## Table of formation energy, lattice parameter a and band gap for crystals of space group Fm-3m that contain oxygen

For 8 crystals of space group Fm-3m that contain oxygen, the table gives the formation energy, lattice parameter a and band gap as calculated with SCAN in VASP. The mean atomic mass follows from the formula and is not a calculated result.

| crystal | mean atomic mass (u) | formation energy (eV/atom) | a (Å) | band gap (eV) |
|---|---|---|---|---|
| ZrHfPb2O6 | 78 | -2.7740 | 8.2456 | 2.739 |
| NiWPb2O6 | 75 | -1.7399 | 7.8980 | 2.302 |
| Ba2ZrHfO6 | 64 | -3.7317 | 8.3530 | 3.890 |
| Ba2HfTiO6 | 60 | -3.6253 | 8.1414 | 2.828 |
| SrCaHf2O6 | 58 | -3.6656 | 8.1498 | 4.262 |
| ScTaSn2O6 | 56 | -2.4334 | 8.0899 | 2.201 |
| SrCaZr2O6 | 41 | -3.5606 | 8.2535 | 3.877 |
| SrCaTi2O6 | 32 | -3.5081 | 7.7583 | 2.311 |

In general, the lattice parameter a is larger for crystals whose band gap is larger. Against this tendency, SrCaHf2O6 has a larger band gap than SrCaZr2O6 (4.262 eV and 3.877 eV) and still a smaller lattice parameter a (8.1498 Å and 8.2535 Å). Likewise, SrCaTi2O6 has a larger band gap than ScTaSn2O6 (2.311 eV vs. 2.201 eV) but a smaller lattice parameter a (7.7583 Å vs. 8.0899 Å). The mean lattice parameter a is 8.2840 Å for the 3 crystals that contain zirconium and 8.0075 Å for the others.